### Films that contain arsenic: ionisation energy and minimum direct gap

This entry collects ionisation energy and minimum direct gap of 12 films that contain arsenic. We calculated everything with RPBE, using GPAW. Structures come from an earlier relaxation with PBE.

| crystal | crystal structure | film | ionisation energy (eV) | minimum direct gap (eV) |
|---|---|---|---|---|
| RbAsF6(11-20) | R-3 | 11.7 Å | 9.22 | 5.080 |
| InAs(10-10) | wurtzite | 7.6 Å | 4.76 | 0.946 |
| Ga2AsN(11-20) | P3m1 | 3.6 Å | 5.19 | 2.078 |
| Ga3AsP2(010) | Imm2 | 17.8 Å | 5.06 | 1.350 |
| AlAs(110) | zinc blende | 4.1 Å | 5.42 | 2.264 |
| Ga2AsP(110) | Pmc2_1 | 10.3 Å | 4.94 | 1.403 |
| GaInAsN(11-20) | P3m1 | 7.4 Å | 4.60 | 0.542 |
| AlIn2AsP2(11-20) | P3m1 | 8.3 Å | 5.13 | 1.543 |
| Cd2AsCl(11-20) | P3m1 | 9.0 Å | 5.01 | 0.864 |
| Al3AsP2(100) | Pmn2_1 | 3.9 Å | 5.85 | 2.364 |
| Al5GaAs4P2(010) | Cm | 18.0 Å | 5.11 | 1.524 |
| Al2Ga2AsP3(010) | Cm | 9.8 Å | 5.47 | 1.873 |

Of all crystals in the table, RbAsF6(11-20) has the largest minimum direct gap (5.080 eV) and GaInAsN(11-20) the smallest minimum direct gap (0.542 eV). In most cases the crystal with the higher ionisation energy also has the larger minimum direct gap.

Ga3AsP2(010) and Ga2AsP(110) don't fit this. The ionisation energy of Ga3AsP2(010) is higher (5.06 eV vs. 4.94 eV), but its minimum direct gap of 1.350 eV is smaller than the 1.403 eV of Ga2AsP(110). On average, the minimum direct gap is 1.010 eV for the 3 crystals that contain indium and 2.089 eV for the others.